### Results for crystals that contain ruthenium: product of resistivity and mean free path and Poisson's ratio

The table below gives the product of resistivity and mean free path and Poisson's ratio of 11 crystals that contain ruthenium, all calculated with r2SCAN in the unnamed code.

| crystal | resistivity × mean free path (×10⁻¹⁶ Ω m²) | Poisson's ratio |
|---|---|---|
| AlRu2Si (P4/mmm) | 9.5 | 0.273 |
| TiRu (CsCl type) | 16.6 | 0.279 |
| PtRuW2 (Pmm2) | 8.5 | 0.288 |
| CuRu3 (P-6m2) | 6.4 | 0.294 |
| LaRuC (P4/nmm) | 14.7 | 0.295 |
| TaAlCoRu (P4mm) | 15.1 | 0.303 |
| Ta2RuW (P4/mmm) | 18.4 | 0.318 |
| AgRh2Ru (P3m1) | 6.5 | 0.343 |
| CuAgRu (P3m1) | 7.3 | 0.358 |
| NiRuSi4 (P4/mmm) | 12.9 | 0.360 |
| NbRuSi (half-Heusler) | 7.9 | 0.369 |

The Poisson's ratio is highest for NbRuSi, at 0.369, and lowest for AlRu2Si, at 0.273. I can't see any clear relation between Poisson's ratio and product of resistivity and mean free path in this table. CuRu3 and LaRuC have almost the same Poisson's ratio (0.294 and 0.295), but their product of resistivity and mean free path differs clearly (6.4 ×10⁻¹⁶ Ω m² against 14.7 ×10⁻¹⁶ Ω m²).